## Calculated maximum gap near the Fermi level and maximum atomic spin moment for point defects in crystals that contain nitrogen

We calculated maximum gap near the Fermi level and maximum atomic spin moment for 15 point defects in crystals that contain nitrogen with PBEsol, running GPAW. The values follow. The crystal structures were relaxed beforehand with PBE.

| crystal | crystal structure | defect | max. gap near the Fermi level (eV) | max. spin moment of an atom (μB) |
|---|---|---|---|---|
| Si3N4 | I-43d | Ga-doped, cell of 28 atoms | 3.762 | 0.04 |
| Al5GaN6 | Cm | 8.33% C | 2.836 | 0.18 |
| Si2GeN4 | P2_1/m | Si vacancy (site 1 of 2), cell of 27 atoms | 2.623 | 0.35 |
| Al2GaN3 | Cm | Ga vacancy (site 2 of 2), cell of 35 atoms | 2.300 | 0.23 |
| Si2N2O | Cmc2_1 | Sb-doped, cell of 30 atoms | 2.276 | 0.19 |
| Ge3N4 | Fd-3m | Al-doped, cell of 28 atoms | 1.916 | 0.04 |
| SiGe5N8 | I-4 | 20% Ga | 1.766 | 0.06 |
| Zr3N2O3 | Cmc2_1 | 25% C | 1.731 | 0.22 |
| Sc3AlInN5 | Cm | Sc vacancy (site 3 of 3), cell of 29 atoms | 1.608 | 0.05 |
| AlBN2 | – | N vacancy (next to 2 B), sheet, cell of 31 atoms | 1.519 | 0.07 |
| Si3Ge3N8 | Cc | Sb-doped, cell of 28 atoms | 1.216 | 0.18 |
| Li16Nb2N8O | R-3 | N interstitial, cell of 28 atoms | 1.134 | 0.16 |
| Al3Ga2InN6 | P3m1 | Al interstitial, cell of 49 atoms | 0.536 | 0.06 |
| Al2Ga3InN6 | P3m1 | Ga vacancy (site 2 of 3), cell of 35 atoms | 0.501 | 0.27 |
| AlGa6InN8 | P-42m | Ga vacancy (site 1 of 3), cell of 31 atoms | 0.490 | 0.24 |

Maximum gap near the Fermi level ranges from 0.490 eV for the Ga vacancy in AlGa6InN8 to 3.762 eV for Ga-doped Si3N4. In these data, maximum atomic spin moment does not follow maximum gap near the Fermi level in any clear way. Mean maximum gap near the Fermi level: 0.784 eV for the 4 crystals that contain indium, 2.098 eV for the others.